### Computed electron affinity, ionisation energy and minimum direct gap for a set of films that contain cadmium

For 8 films that contain cadmium, the electron affinity, ionisation energy and minimum direct gap listed here were obtained from calculations with r2SCAN, carried out in the unnamed code.

```
crystal          crystal structure    film  electron affinity (eV)  ionisation energy (eV)  minimum direct gap (eV)
CdO(001)                 rock salt   9.4 Å                     4.7                   4.985                     1.67
CdGeAsP(11-20)                 R3m   4.1 Å                     4.4                   5.628                     1.28
CdSO4(100)                  Pmn2_1  13.0 Å                     4.3                   7.925                     4.04
CdGeN2(010)                 Pna2_1   3.4 Å                     4.1                   5.752                     1.84
Zn4CdTeSe4(010)               Imm2   8.2 Å                     3.7                   5.231                     1.52
SrCdSnH2(11-20)               P3m1   9.5 Å                     3.6                   4.331                     0.93
CdSn2O3(100)                  C2/m   4.6 Å                     3.3                   4.387                     1.10
CsCd4As3(11-20)               R-3m   4.5 Å                     2.4                   3.831                     1.41
```

The values of electron affinity lie between 2.4 eV, found for CsCd4As3(11-20), and 4.7 eV, found for CdO(001). Crystals with a larger electron affinity tend, on the whole, to have a higher ionisation energy as well. An exception is found in CdO(001) and CdGeN2(010). The electron affinity of CdO(001) is larger (4.7 eV against 4.1 eV), but its ionisation energy, at 4.985 eV, is lower than that of CdGeN2(010), at 5.752 eV.